Calculated net spin moments per atom for crystals that contain nitrogen

This entry holds the net spin moments per atom of 8 crystals that contain nitrogen, as calculated with PW91 in VASP. All structures had first been relaxed using PBEsol. The mean atomic mass is fixed by the formula and is not an output of the calculations.

```
crystal      structure  mean atomic mass (u)  net moment per atom (μB)
ZrHfCr2C2N2       P3m1                    53                     0.412
Ti4CrN3       P6_3/mmc                    36                     0.255
Ti2CrN3           C2/c                    32                     0.254
HfCrCN            P3m1                    64                     0.427
Ti2CrN3           Immm                    32                     0.296
VAlAsN            P3m1                    42                     0.499
Ti2CrN3           C2/m                    32                     0.202
ZrCrCN            P3m1                    42                     0.400
```

On the whole, the net spin moment per atom rises with the mean atomic mass: where the mean atomic mass is higher, the net spin moment per atom is mostly larger too. The tendency does not hold for ZrHfCr2C2N2 and VAlAsN. Although ZrHfCr2C2N2 has the higher mean atomic mass, 53 u compared with 42 u, its net spin moment per atom of 0.412 μB is smaller than the 0.499 μB of VAlAsN. Averaged over the 4 crystals that contain titanium, the net spin moment per atom is 0.252 μB. For the rest it is 0.434 μB. The largest net spin moment per atom in the table belongs to VAlAsN (0.499 μB), the smallest to Ti2CrN3 (C2/m) (0.202 μB).